For 9 crystals that contain aluminium, the table gives the density, volume per atom and formation energy as obtained from SevenNet-l3i5+D3(BJ) calculations carried out with SevenNet 0.13.0. The column with the mean atomic mass is taken from the formula of each crystal rather than computed.

| crystal | structure | mean atomic mass (u) | density (g/cm³) | volume per atom (Å³) | formation energy (eV/atom) |
|---|---|---|---|---|---|
| Al5Ga2InSb4As4 | P1 | 73 | 4.5 | 26.86 | -0.0440 |
| YScAl2N4 | P4mm | 30 | 4.6 | 10.94 | -1.4627 |
| Al2SeS | P-6m2 | 41 | 3.0 | 22.75 | -0.7843 |
| AlInCu2S4 | I-4 | 50 | 4.3 | 19.37 | -0.7129 |
| LiZr2AlO6 | Pmm2 | 31 | 4.0 | 12.94 | -2.7951 |
| La2YAlO6 | P4/mmm | 49 | 6.1 | 13.38 | -3.1543 |
| AlB3As4 | P-6m2 | 45 | 3.8 | 19.45 | 0.6273 |
| AlInAsP | Cc | 62 | 4.3 | 24.10 | -0.3616 |
| Al2CS | R3m | 25 | 2.7 | 15.22 | -0.5141 |

Of the crystals listed, Al5Ga2InSb4As4 has the largest volume per atom, 26.86 Å³, and YScAl2N4 the smallest, 10.94 Å³. The formation energy and the volume per atom go roughly hand in hand: a higher formation energy usually comes with a larger volume per atom. YScAl2N4 and La2YAlO6 show that the rule can fail. The formation energy is higher for YScAl2N4 (-1.4627 eV/atom) than for La2YAlO6 (-3.1543 eV/atom), whereas the volume per atom is smaller for YScAl2N4 (10.94 Å³) than for La2YAlO6 (13.38 Å³). Averaged over the 3 crystals that contain arsenic, the volume per atom is 23.47 Å³. For the remaining crystals the mean is 15.77 Å³.

A calculation of this kind does not establish that a crystal can be made, and some of the crystals considered here exist only on paper.